Density, shear modulus and elastic constant C12 of crystals that contain zirconium

For 7 crystals that contain zirconium, the density, shear modulus and elastic constant C12 were calculated with LDA. The calculations were run in CP2K 2026.2, and the results are collected in the table below. The column of mean atomic masses is derived from the formula, not from the calculations.

| crystal | density (g/cm³) | shear modulus (GPa) | mean atomic mass (u) | C12 (GPa) |
|---|---|---|---|---|
| ZrTe (WC type) | 7.861 | 64.62 | 109 | 68.2 |
| ZrS2 (CdI2 type) | 4.112 | 31.70 | 52 | 29.9 |
| ZrPCl (P3m1) | 3.969 | 23.48 | 53 | 24.6 |
| ZrAs (rock salt) | 7.144 | 71.51 | 83 | 30.9 |
| ZrNi3 (Cu3Au type) | 9.088 | 77.54 | 67 | 170.5 |
| ZrCoAs (half-Heusler) | 7.970 | 93.30 | 75 | 108.8 |
| ZrTe2 (CdI2 type) | 6.721 | 24.02 | 115 | 18.1 |

The elastic constant C12 ranges from 18.1 GPa for ZrTe2 to 170.5 GPa for ZrNi3. A higher elastic constant C12 usually goes together with a higher density in this table. ZrS2 and ZrTe2 run against this tendency. ZrS2 has the higher elastic constant C12 (29.9 GPa against 18.1 GPa), yet its density is lower (4.112 g/cm³ against 6.721 g/cm³).